Minimum direct gap and bulk modulus of crystals with the cubic perovskite structure

The minimum direct gap and bulk modulus of 7 crystals with the cubic perovskite structure are given in the table. All of them were obtained from calculations with BLYP in SIESTA.

| crystal | minimum direct gap (eV) | bulk modulus (GPa) |
|---|---|---|
| NaTaO3 | 2.97 | 188.0 |
| CaTiO3 | 2.33 | 171.3 |
| PbTiO3 | 1.76 | 167.8 |
| KTaO3 | 2.69 | 176.8 |
| BaTiO3 | 1.87 | 147.9 |
| SrTiO3 | 2.18 | 165.6 |
| TaAgO3 | 2.19 | 196.1 |

The minimum direct gap ranges from 1.76 eV for PbTiO3 up to 2.97 eV for NaTaO3. On the whole, the minimum direct gap goes up with the bulk modulus: where the bulk modulus is higher, the minimum direct gap is mostly larger too. An example that does not fit is TaAgO3, whose bulk modulus of 196.1 GPa is higher than the 176.8 GPa of KTaO3, while its minimum direct gap, at 2.19 eV, is smaller than the 2.69 eV of KTaO3. Averaged over the 3 crystals that contain tantalum, the minimum direct gap is 2.62 eV. For the remaining crystals the mean is 2.04 eV. Look at CaTiO3 2.33 eV, SrTiO3 2.18 eV, BaTiO3 1.87 eV, where just one element goes down the periodic table within its group. The minimum direct gap decreases throughout.